Below are mean nearest-neighbour distance and surface energy for 14 films that contain scandium, as obtained from calculations with PET-MAD-S 1.6 in UPET 0.3.1.

```
crystal	crystal structure	film	mean nearest-neighbour distance (Å)	surface energy (J/m²)
CuScO2(11-20)	P6_3/mmc	8.1 Å	1.8766	1.29
ScAl2InN4(11-20)	P3m1	8.3 Å	1.9303	1.56
ScAlN2(11-20)	R-3m	9.2 Å	1.9821	2.92
Sc3AlN4(11-20)	R-3m	7.8 Å	2.0725	3.00
ScBSe3(100)	I-4m2	3.6 Å	2.1532	0.34
Sc3In2N5(110)	I4/mmm	9.2 Å	2.2194	1.17
YSc2In2N5(010)	Imm2	4.6 Å	2.2519	1.09
ScAl2P3(11-20)	P-6m2	5.4 Å	2.4174	1.13
Sc2InNi2(100)	P4/mbm	7.1 Å	2.5632	1.59
ScZr3Si4(100)	Imm2	9.5 Å	2.5650	2.29
ScAgGe(10-10)	P-62m	7.9 Å	2.6846	1.45
ScAg(110)	CsCl type	12.0 Å	2.8832	1.29
Sc2In(10-10)	P6_3/mmc	4.3 Å	2.9455	1.39
ScCd(110)	CsCl type	12.3 Å	3.0349	1.24
```

The mean nearest-neighbour distance ranges from 1.8766 Å for CuScO2(11-20) to 3.0349 Å for ScCd(110). Surface energy and mean nearest-neighbour distance show no consistent connection in these data.